## Maximum zone-centre phonon frequency without LO shift and mean nearest-neighbour distance of crystals that contain antimony: calculated values

The table lists the maximum zone-centre phonon frequency without LO shift and mean nearest-neighbour distance of 16 crystals that contain antimony, as calculated with PW91 in SIESTA.

\begin{tabular}{lrrr}
\hline
crystal & structure & max. phonon at Γ, no LO shift (cm⁻¹) & mean nearest-neighbour distance (Å) \\
\hline
BaSbBr & Fdd2 & 106 & 3.165 \\
Au5Sb & R32 & 144 & 2.949 \\
InSb & zinc blende & 170 & 2.877 \\
GeSb2Se4 & I-4m2 & 133 & 2.858 \\
GaIn2Sb3 & Imm2 & 195 & 2.767 \\
GeSb2S4 & I-4m2 & 216 & 2.736 \\
AlGaBiSb & P3m1 & 302 & 2.733 \\
AlSb & wurtzite & 313 & 2.704 \\
GaSb & wurtzite & 214 & 2.697 \\
GaIn2Sb2P & P3m1 & 287 & 2.664 \\
AlIn2Sb2P & P3m1 & 314 & 2.663 \\
GaInSbP & Pmm2 & 290 & 2.576 \\
AlIn2SbP2 & I-4m2 & 368 & 2.565 \\
BaSb2O6 & P-31m & 614 & 2.134 \\
CdSiSbN & P3m1 & 827 & 2.100 \\
TaSbO5 & I4mm & 958 & 1.911 \\
\hline
\end{tabular}

For TaSbO5 a maximum zone-centre phonon frequency without LO shift of 958 cm⁻¹ was obtained, the highest in the set, and for BaSbBr one of 106 cm⁻¹, the lowest. A tendency is seen for the maximum zone-centre phonon frequency without LO shift to fall as the mean nearest-neighbour distance rises: a larger mean nearest-neighbour distance mostly goes with a lower maximum zone-centre phonon frequency without LO shift. Against the trend, a larger mean nearest-neighbour distance is found for AlGaBiSb than for GaSb (2.733 Å and 2.697 Å), whereas the maximum zone-centre phonon frequency without LO shift of AlGaBiSb is higher: 302 cm⁻¹, compared with 214 cm⁻¹.